All mean nearest-neighbour distance and work function values in the following table come from PBEsol calculations in VASP 6.6.1. The table covers 11 films with (110) faces.

```
crystal          crystal structure                    film  mean nearest-neighbour distance (Å)  work function (eV)
MgSc(110)                CsCl type                   7.6 Å                               3.0317                3.88
V(110)                         bcc                  12.6 Å                               2.4943                4.86
Cu(110)                          –  8 Å, Cu at the surface                               2.4526                4.54
SnAs(110)                rock salt                  12.1 Å                               2.7499                4.52
Al2Cu(110)            antifluorite                   4.0 Å                               2.4602                4.48
LaSe(110)                        –  8 Å, La at the surface                               2.9520                2.56
CdS(110)                 rock salt                  17.2 Å                               2.6391                5.11
Nb3WC4(110)                      –  13 Å, W at the surface                               2.1534                4.83
HfN(110)                 rock salt                   9.6 Å                               2.1816                3.56
TiNi2SiGe2(110)                  –  8 Å, Ti at the surface                               2.3348                4.18
CoSi2(110)                       –  9 Å, Si at the surface                               2.2865                4.93
```

In this table, work function and mean nearest-neighbour distance are not related in any clear way. No crystal in the table has a mean nearest-neighbour distance above that of MgSc(110) (3.0317 Å) or below that of Nb3WC4(110) (2.1534 Å).